We calculated the maximum zone-centre phonon frequency without LO shift, density and elastic constant C13 of 7 crystals that contain sulfur with SevenNet-l3i5+D3(BJ), using SevenNet, and collect the results here. The mean atomic mass is included for reference and follows from the formula, not from any calculation.

| crystal | structure | mean atomic mass (u) | max. phonon at Γ, no LO shift (cm⁻¹) | density (g/cm³) | C13 (GPa) |
|---|---|---|---|---|---|
| WS2 | P6_3/mmc | 82.65 | 438.7 | 7.84 | 10.97 |
| GaIn5Se5S | P3m1 | 89.23 | 264.0 | 5.24 | 12.19 |
| Ga4TeSeS2 | P3m1 | 68.70 | 296.2 | 4.60 | 12.55 |
| HgS | P6_3mc | 116.33 | 289.9 | 7.41 | 43.48 |
| MgS | P6_3mc | 28.18 | 417.0 | 2.10 | 43.88 |
| KNbS3 | R3m | 45.64 | 407.1 | 3.29 | 46.16 |
| MgZn3HgS5 | R3m | 58.13 | 381.2 | 4.54 | 47.57 |

The elastic constant C13 is highest for MgZn3HgS5, with 47.57 GPa, and lowest for WS2, with 10.97 GPa. In general, crystals with a higher elastic constant C13 have a lower density, although the relation is only approximate.

Compare MgZn3HgS5 and MgS. The elastic constant C13 is higher for MgZn3HgS5 (47.57 GPa against 43.88 GPa), but the density of MgZn3HgS5 is higher (4.54 g/cm³ against 2.10 g/cm³), contrary to the trend. The crystals HgS and MgS have nearly the same elastic constant C13, 43.48 GPa and 43.88 GPa, but clearly different values of density, 7.41 g/cm³ and 2.10 g/cm³.

Calculations of this kind do not show whether all of these crystals can be made. Some of them exist only on paper.